The table below lists the maximum atomic spin moment and maximum gap near the Fermi level of 9 point defects in crystals that contain zinc, all calculated with WC in SIESTA. The crystal structures were relaxed beforehand with a different method, r2SCAN.

| crystal | crystal structure | defect | max. spin moment of an atom (μB) | max. gap near the Fermi level (eV) |
|---|---|---|---|---|
| ZnIn4CdO8 | F-43m | 6.25% N | 0.565 | 0.3 |
| ZnSnP2 | I-42d | Nb-doped, cell of 32 atoms | 0.666 | 0.4 |
| MgZnSn4O10 | Amm2 | 5% N | 0.661 | 0.8 |
| ZnTe | zinc blende | Re-doped, cell of 32 atoms | 0.741 | 0.8 |
| Mg2Zn3O5 | Cm | 16.7% Au | 0.323 | 0.9 |
| Mg2ZnSe2S | I-4m2 | 11.1% As | 0.505 | 1.1 |
| MgZn4S5 | R3m | 6.67% P | 0.590 | 1.6 |
| ZnGa2O4 | spinel | Ga vacancy, cell of 27 atoms | 0.457 | 2.0 |
| Mg7ZnO8 | Cmmm | Mg vacancy (site 3 of 4), cell of 63 atoms | 0.230 | 3.7 |

As a rule, though not without exceptions, the crystals whose maximum atomic spin moment is larger are those whose maximum gap near the Fermi level is smaller. Not every pair follows this rule. With 0.741 μB against 0.565 μB, Re-doped ZnTe has a larger maximum atomic spin moment than ZnIn4CdO8 with 6.25% N, but its maximum gap near the Fermi level is larger: 0.8 eV compared with 0.3 eV. The same kind of departure appears when MgZn4S5 with 6.67% P is compared with Mg2Zn3O5 with 16.7% Au. At 0.590 μB, the maximum atomic spin moment of MgZn4S5 with 6.67% P is larger than that of Mg2Zn3O5 with 16.7% Au, which is 0.323 μB, but the maximum gap near the Fermi level of MgZn4S5 with 6.67% P, at 1.6 eV, is larger than the value of 0.9 eV for Mg2Zn3O5 with 16.7% Au. The largest maximum gap near the Fermi level in the table belongs to the Mg vacancy in Mg7ZnO8 (3.7 eV), while ZnIn4CdO8 with 6.25% N has the smallest (0.3 eV).